Surface energy, ionisation energy and minimum direct gap computed for a set of films that contain iodine

The table lists the surface energy, ionisation energy and minimum direct gap of 8 films that contain iodine, calculated with PBEsol in Quantum ESPRESSO 7.5.

| crystal | crystal structure | film | surface energy (J/m²) | ionisation energy (eV) | minimum direct gap (eV) |
|---|---|---|---|---|---|
| Cu2IN(100) | C2 | 4.7 Å | 0.47 | 5.37 | 0.5 |
| PtI2(010) | P2_1/c | 12.8 Å | 0.45 | 5.53 | 0.6 |
| MgZnPI(11-20) | P3m1 | 4.3 Å | 0.31 | 5.60 | 2.4 |
| BaIF(100) | P4/nmm | 4.6 Å | 0.24 | 6.42 | 4.1 |
| NaIO4(001) | I4_1/a | 5.9 Å | 0.19 | 8.18 | 2.3 |
| CsI(110) | CsCl type | 9.6 Å | 0.13 | 4.93 | 3.4 |
| Cs2IF(100) | P4/mbm | 17.4 Å | 0.13 | 3.32 | 2.6 |
| Cs2SnI6(111) | Fm-3m | 13.3 Å | 0.06 | 5.62 | 0.2 |

Sorting by the minimum direct gap gives no clear order in the surface energy.